Table of isotopically pure lattice thermal conductivity at 300 K and longitudinal speed of sound for crystals that contain antimony

For 8 crystals that contain antimony, the isotopically pure lattice thermal conductivity at 300 K and longitudinal speed of sound were calculated with PET-MAD-S 1.6 using UPET and are given below.

| crystal | structure | lattice thermal conductivity at 300 K, single isotopes (W/(m K)) | longitudinal speed of sound (km/s) |
|---|---|---|---|
| Al2Ga2SbP3 | Amm2 | 24.6 | 5.683 |
| Al4Sb3As | Amm2 | 31.9 | 4.763 |
| Al2Ga2SbAs3 | Amm2 | 28.3 | 4.926 |
| GaIn3Sb4 | Pmm2 | 11.1 | 3.629 |
| In5Sb2As3 | Imm2 | 9.8 | 3.773 |
| Al4SbAs3 | Amm2 | 43.2 | 5.338 |
| Al2GaInSb4 | P3m1 | 15.2 | 4.109 |
| Al3GaInSb5 | R3m | 17.6 | 4.141 |

A general tendency is observed for the longitudinal speed of sound and the isotopically pure lattice thermal conductivity at 300 K to rise together. The tendency is not followed by Al2Ga2SbP3 and Al4Sb3As. Although the longitudinal speed of sound of Al2Ga2SbP3 is higher (5.683 km/s against 4.763 km/s), its isotopically pure lattice thermal conductivity at 300 K is lower than that of Al4Sb3As (24.6 W/(m K) against 31.9 W/(m K)). The 4 crystals that contain indium have a mean isotopically pure lattice thermal conductivity at 300 K of 13.4 W/(m K), against 32.0 W/(m K) for the remaining ones. It cannot be concluded from these calculations that all of the crystals can be made. Some exist only on paper.